**Niobium-doped crystals that contain silicon: distance to the site's neighbours, substitution energy and gap between filled and empty levels**

The distance to the site's neighbours, substitution energy and gap between filled and empty levels shown for the following 10 niobium-doped crystals that contain silicon were obtained by calculation, with r2SCAN as the method and the unnamed code as the code.

<table>
<tr><th>crystal</th><th>crystal structure</th><th>defect</th><th>mean distance to neighbours (Å)</th><th>substitution energy (eV)</th><th>gap between filled and empty levels (eV)</th></tr>
<tr><td>MoSi2</td><td>P6_222</td><td>Nb-doped, cell of 27 atoms</td><td>2.6375</td><td>−0.2</td><td>0.000</td></tr>
<tr><td>WMoSi4</td><td>P2</td><td>Nb-doped, cell of 36 atoms</td><td>2.6337</td><td>−0.9</td><td>0.000</td></tr>
<tr><td>WSi2</td><td>P6_222</td><td>Nb-doped, cell of 27 atoms</td><td>2.6337</td><td>−1.0</td><td>0.000</td></tr>
<tr><td>W2MoSi6</td><td>C222</td><td>Nb-doped, cell of 36 atoms</td><td>2.6309</td><td>−0.3</td><td>0.000</td></tr>
<tr><td>CoSi</td><td>P2_13</td><td>Nb-doped, cell of 32 atoms</td><td>2.6248</td><td>2.7</td><td>0.000</td></tr>
<tr><td>Hf3SiO8</td><td>Immm</td><td>Nb-doped, cell of 48 atoms</td><td>2.0602</td><td>−0.4</td><td>0.457</td></tr>
<tr><td>SiC</td><td>P6_3mc</td><td>Nb-doped, cell of 32 atoms</td><td>2.0505</td><td>3.4</td><td>0.000</td></tr>
<tr><td>HfSiC2</td><td>Cm</td><td>Nb-doped, −1.5% biaxial strain in the (11-20) plane, cell of 32 atoms</td><td>2.0476</td><td>0.7</td><td>0.000</td></tr>
<tr><td>SnSiO4</td><td>Cmmm</td><td>Nb-doped, cell of 24 atoms</td><td>2.0320</td><td>−2.4</td><td>0.935</td></tr>
<tr><td>Si3GeO8</td><td>Cmmm</td><td>Nb-doped, cell of 48 atoms</td><td>1.9861</td><td>−1.1</td><td>1.347</td></tr>
</table>

At 2.6375 Å, the distance to the site's neighbours of Nb-doped MoSi2 is the largest in the set. At the other end is Nb-doped Si3GeO8, with 1.9861 Å. As a rule, the distance to the site's neighbours is smaller where the gap between filled and empty levels is larger, though the trend is not strict. One exception is Nb-doped Hf3SiO8. Its gap between filled and empty levels of 0.457 eV is larger than the 0.000 eV of Nb-doped HfSiC2, but its distance to the site's neighbours, 2.0602 Å, is larger than that of Nb-doped HfSiC2, 2.0476 Å.